Table of band gaps for crystals of space group P-4m2 that contain tellurium

The table lists the band gaps of 8 crystals of space group P-4m2 that contain tellurium, calculated with r2SCAN in GPAW. Before these calculations, all structures had been relaxed with PBEsol. The mean atomic mass is not a calculated result but follows from the formula.

```
crystal	band gap (eV)	mean atomic mass (u)
ZrTeO	0.000	78
HgZnTe2	0.638	130
KNaHgTe2	0.199	104
MgMn3Te4	1.976	87
HgCdTe2	0.421	142
Cd2TeS	0.960	96
Cd2TeSe	0.971	108
NaLiHgTe2	0.811	97
```

The band gap is largest for MgMn3Te4 (1.976 eV) and smallest for ZrTeO (0.000 eV). Here the band gap shows no consistent relation to the mean atomic mass.